The following table contains the formation energy and elastic constant C13 of 9 crystals of two elements. None of the values are measured. They were obtained from calculations with PBEsol in the unnamed code.

| crystal | formation energy (eV/atom) | C13 (GPa) |
|---|---|---|
| Al2S3 (R-3c) | -1.1128 | 58.0 |
| Al3Fe2 (I4/mmm) | -0.3642 | 114.9 |
| ThCu2 (P6/mmm) | -0.1783 | 79.8 |
| Ir3Ge (I4/mcm) | -0.1087 | 227.1 |
| CuO (wurtzite) | -0.4417 | 143.9 |
| SmY (NiAs type) | 0.0175 | 9.7 |
| Ti3Cu2 (I4/mmm) | -0.0885 | 117.2 |
| Al5Fe3 (P4/mmm) | -0.3713 | 112.3 |
| Sn3N4 (P6_3/m) | 0.2243 | 71.4 |

The formation energy does not follow the elastic constant C13 in any evident way here. The highest formation energy in the table belongs to Sn3N4 (0.2243 eV/atom), while Al2S3 has the lowest (-1.1128 eV/atom). The mean formation energy is -0.6161 eV/atom among the 3 crystals that contain aluminium and -0.0959 eV/atom among those that do not.